Here are 7 crystals of space group Im-3m with their volume per atom and formation energy, all calculated with r2SCAN in GPAW.

```
crystal    volume per atom (Å³)  formation energy (eV/atom)
Ag4Pt                     22.20                      0.3969
Te3Se                     29.64                      0.1333
AgTe3                     28.33                     -0.0036
Cd7Pd3                    20.81                     -0.2131
Ga4CoIr3                  13.53                     -0.3936
Ga7Pd3                    16.87                     -0.4462
Zr4Pt7Ge6                 16.93                     -0.7600
```

Of all the crystals here, Ag4Pt comes out with the highest formation energy (0.3969 eV/atom), while Zr4Pt7Ge6 has the lowest (-0.7600 eV/atom). On the whole, the volume per atom rises with the formation energy: where the formation energy is higher, the volume per atom tends to be larger too. Compare Ga4CoIr3 with Zr4Pt7Ge6. The formation energy is -0.3936 eV/atom for Ga4CoIr3 and -0.7600 eV/atom for Zr4Pt7Ge6. The volume per atom is 13.53 Å³ and 16.93 Å³. So Ga4CoIr3 has the higher formation energy and yet the smaller volume per atom.